Calculated elastic constant C12 and Poisson's ratio of crystals that contain magnesium

We calculated the elastic constant C12 and Poisson's ratio for 13 crystals that contain magnesium and collected the results in the table below. The method was PET-MAD-S 1.6, and the program was UPET.

```
crystal         structure  C12 (GPa)  Poisson's ratio
Mg3Sn          Cu3Au type       26.0            0.238
LaMg2         cubic Laves       17.7            0.250
LiMg            CsCl type       22.4            0.260
K2MgF4             I4/mmm       27.0            0.262
Mg2SnPb2S5            R3m       37.7            0.267
MgSnPbSe3            P3m1       34.3            0.284
MgZnTe2               R3m       26.8            0.310
Mg2Pb           CdI2 type       26.7            0.323
MgAl2AgAu2          P-3m1       87.3            0.348
Mg3Hg3Te4Se2         P3m1       32.1            0.351
Mg3Hg2S5            I-4m2       34.5            0.358
MgZrTlIr            F-43m      107.6            0.374
MgCuSe2              P3m1       43.4            0.374
```

The Poisson's ratio and the elastic constant C12 tended to move together. Crystals whose Poisson's ratio was higher mostly had an elastic constant C12 that was higher. Not all crystals followed this. Compared with Mg2SnPb2S5, Mg2Pb had a higher Poisson's ratio, 0.323 against 0.267, and still a lower elastic constant C12, 26.7 GPa against 37.7 GPa.